### A table of band gap, ionisation energy and electron affinity for films with (100) faces

Each row is one of 12 films with (100) faces, and the columns give its band gap, ionisation energy and electron affinity as calculated with LDA using CP2K 2026.2. All structures had first been relaxed with a separate method, PBE.

```json
[
  {"crystal": "Si4Ge(100)", "crystal structure": "C2/m", "film": "16.9 Å, H-capped", "band gap (eV)": 0.890, "ionisation energy (eV)": 4.7, "electron affinity (eV)": 3.78},
  {"crystal": "Si3GeC2(100)", "crystal structure": "Imm2", "film": "8.1 Å", "band gap (eV)": 0.228, "ionisation energy (eV)": 5.2, "electron affinity (eV)": 5.02},
  {"crystal": "ZrTiO4(100)", "crystal structure": "I-4m2", "film": "5.9 Å", "band gap (eV)": 2.460, "ionisation energy (eV)": 7.0, "electron affinity (eV)": 4.57},
  {"crystal": "Sc4Se2SO3(100)", "crystal structure": "C2", "film": "4.4 Å", "band gap (eV)": 1.583, "ionisation energy (eV)": 5.6, "electron affinity (eV)": 3.97},
  {"crystal": "GaInSbAs(100)", "crystal structure": "Pmm2", "film": "15.3 Å", "band gap (eV)": 0.206, "ionisation energy (eV)": 4.7, "electron affinity (eV)": 4.46},
  {"crystal": "MgZnF4(100)", "crystal structure": "P-42_1m", "film": "9.5 Å", "band gap (eV)": 4.302, "ionisation energy (eV)": 9.4, "electron affinity (eV)": 5.06},
  {"crystal": "LaAlO3(100)", "crystal structure": "I4/mcm", "film": "5.4 Å", "band gap (eV)": 3.566, "ionisation energy (eV)": 6.0, "electron affinity (eV)": 2.42},
  {"crystal": "KLaTi2O6(100)", "crystal structure": "I-42m", "film": "11.1 Å", "band gap (eV)": 2.283, "ionisation energy (eV)": 6.3, "electron affinity (eV)": 3.99},
  {"crystal": "Zn3Cd2TeSe4(100)", "crystal structure": "Imm2", "film": "4.2 Å", "band gap (eV)": 1.966, "ionisation energy (eV)": 5.7, "electron affinity (eV)": 3.75},
  {"crystal": "Al3Ga2As2P3(100)", "crystal structure": "Imm2", "film": "5.9 Å", "band gap (eV)": 0.395, "ionisation energy (eV)": 5.5, "electron affinity (eV)": 5.15},
  {"crystal": "Al2O3(100)", "crystal structure": "Pbcn", "film": "10.6 Å", "band gap (eV)": 3.954, "ionisation energy (eV)": 6.4, "electron affinity (eV)": 2.44},
  {"crystal": "In2SeS(100)", "crystal structure": "Pmn2_1", "film": "6.1 Å", "band gap (eV)": 0.598, "ionisation energy (eV)": 5.4, "electron affinity (eV)": 4.83}
]
```

Crystals with a larger band gap mostly have a higher ionisation energy as well. Not every pair follows this. For Si4Ge(100) and Al3Ga2As2P3(100) the band gap is 0.890 eV and 0.395 eV, and the ionisation energy is 4.7 eV and 5.5 eV, so Si4Ge(100) has the larger band gap but the lower ionisation energy. Among these crystals, GaInSbAs(100) has the smallest band gap (0.206 eV) and MgZnF4(100) the largest (4.302 eV).